**Net spin moment per atom and density of states near the Fermi level in a set of crystals of two elements**

We calculated the net spin moment per atom and density of states near the Fermi level of 12 crystals of two elements with WC, using FLEUR MaX-R8.1, and the results are collected in the table. Before these calculations, the structures had been relaxed with a different method, r2SCAN.

\begin{tabular}{lrrr}
\hline
crystal & structure & net moment per atom (μB) & DOS within 0.2 eV of the Fermi level (states/eV per atom) \\
\hline
TiHg & P4/nmm & 0.145 & 1.042 \\
FeTe & NiAs type & 1.142 & 1.128 \\
InFe & P6/mmm & 0.999 & 0.748 \\
CoRu3 & Pmm2 & 0.103 & 1.036 \\
VCo & CsCl type & 0.930 & 1.043 \\
TiN & WC type & 0.230 & 0.677 \\
CrTe & NiAs type & 1.963 & 0.493 \\
FePd & CsCl type & 1.702 & 1.441 \\
Co5Pd & P-3m1 & 1.447 & 1.120 \\
VAg3 & Cu3Au type & 0.873 & 0.710 \\
MnPd & CsCl type & 2.209 & 0.568 \\
V3Zn & Cu3Au type & 0.186 & 1.479 \\
\hline
\end{tabular}

In this set, the density of states near the Fermi level does not follow the net spin moment per atom in any recognisable way.